### Computed change in volume per atom and substitution energy of cobalt-doped crystals

Below are 12 cobalt-doped crystals with their change in volume per atom and substitution energy. The values were calculated with PET-OMat-S, using UPET.

```
crystal     crystal structure                      defect  change in volume (%)  substitution energy (eV)
CuSn                NiAs type  Co-doped, cell of 32 atoms                −1.126                      −0.1
TaCu3S4                 P-43m  Co-doped, cell of 32 atoms                 0.088                       0.5
AlRh                CsCl type  Co-doped, cell of 32 atoms                −0.789                       1.1
IrRu5                     R32  Co-doped, cell of 24 atoms                −1.085                       0.6
ZrTi2PdSi4                 Pm  Co-doped, cell of 32 atoms                −1.682                       0.2
Fe3C                     Pnma  Co-doped, cell of 32 atoms                −0.127                       0.0
ScNiSb           half-Heusler  Co-doped, cell of 24 atoms                −0.074                       0.4
MnPd                CsCl type  Co-doped, cell of 32 atoms                −0.925                       0.8
GaCuSe2                 I-42d  Co-doped, cell of 32 atoms                 0.156                       0.8
CdPd5Se                P4/mmm  Co-doped, cell of 28 atoms                −1.332                       1.8
Fe3Ge              Cu3Au type  Co-doped, cell of 32 atoms                −0.162                       0.1
NiPd                  WC type  Co-doped, cell of 36 atoms                 0.021                       0.0
```

Co-doped GaCuSe2 has the largest change in volume per atom in the table (0.156 %). The smallest change in volume per atom belongs to Co-doped ZrTi2PdSi4 (−1.682 %). Across these crystals, the change in volume per atom says little about the substitution energy. Split the table by whether the crystals contain palladium: the 4 that do average −0.980 % in change in volume per atom, the others −0.390 %.

The energies given are for neutral defects, and the atoms added or removed are exchanged with the pure elements.